This table gives calculated values of band gaps for 15 crystals that contain calcium. The calculations were done with optB86b-vdW in VASP. Note for beginners: the structures were not relaxed with the same method. That step was done beforehand with r2SCAN. Only the mean atomic mass column was not calculated in this way: it is taken from the formula.

| crystal | structure | mean atomic mass (u) | band gap (eV) |
|---|---|---|---|
| BaCaTa2O6 | P4/mmm | 64 | 0.00 |
| SrCaTi2O6 | P4/mmm | 32 | 1.84 |
| Ca2In | Pnma | 65 | 0.00 |
| CaMoO4 | I4_1/a | 33 | 3.41 |
| BaCaTi2O6 | P4/mmm | 37 | 1.81 |
| Ca2N | R-3m | 31 | 0.00 |
| Ba2SrCaNb4O12 | I4/mmm | 48 | 0.00 |
| CaTi2PbO6 | P4/mmm | 44 | 1.89 |
| CaGaGeH | P3m1 | 46 | 0.46 |
| BaCaNb2O6 | P4/mmm | 46 | 0.00 |
| CaRhO3 | Cmcm | 38 | 0.00 |
| Ca2Br3Cl | Pm | 59 | 4.52 |
| SrCaHf2O6 | I-42m | 58 | 4.26 |
| CaCu2O3 | Pmmn | 36 | 0.00 |
| CaPtO3 | Cmcm | 57 | 1.20 |

If you compare the band gap with the mean atomic mass, you will not find any clear pattern here.